## Band gap and lattice parameter c for a set of crystals of space group P4_2/nmc

The table below lists the band gap and lattice parameter c of 6 crystals of space group P4_2/nmc, as calculated with PBE in SIESTA.

```
crystal,band gap (eV),c (Å)
HfO2,4.6,5.26
TiO2,2.5,5.30
HfS2,0.6,6.41
ZrS2,0.8,6.42
HfSe2,0.2,6.77
ZrSe2,0.5,6.77
```

Taken as a whole, the data suggest that a larger band gap is usually accompanied by a smaller lattice parameter c. One departure from this pattern concerns ZrS2 and HfS2. The band gap of ZrS2 is larger (0.8 eV against 0.6 eV), while its lattice parameter c is larger (6.42 Å against 6.41 Å).